# Crystals of the WC type: volume per atom and density

This table contains volume per atom and density of 6 crystals of the WC type. The values come from PBEsol+D4 calculations run in VASP. Unlike the other columns, the mean atomic mass does not come from the calculations but from the formula.

\begin{tabular}{lrrr}
\hline
crystal & mean atomic mass (u) & volume per atom (Å³) & density (g/cm³) \\
\hline
PbS & 119.6 & 25.17 & 7.89 \\
AlSn & 72.8 & 23.80 & 5.08 \\
NbTe & 110.3 & 20.62 & 8.88 \\
ScNb & 68.9 & 19.57 & 5.85 \\
TiAl & 37.4 & 15.99 & 3.89 \\
WC & 97.9 & 10.21 & 15.93 \\
\hline
\end{tabular}

Crystals with a higher mean atomic mass tend to have a higher density as well. Compared with WC, PbS has a higher mean atomic mass (119.6 u against 97.9 u) but a lower density (7.89 g/cm³ against 15.93 g/cm³), contrary to the tendency. Comparing PbS and WC: PbS has the heavier atoms but also the larger volume per atom (25.17 Å³ against 10.21 Å³). Since density is mean atomic mass divided by volume per atom, the volume difference decides, and PbS is less dense. The highest density in the table belongs to WC (15.93 g/cm³), the lowest to TiAl (3.89 g/cm³).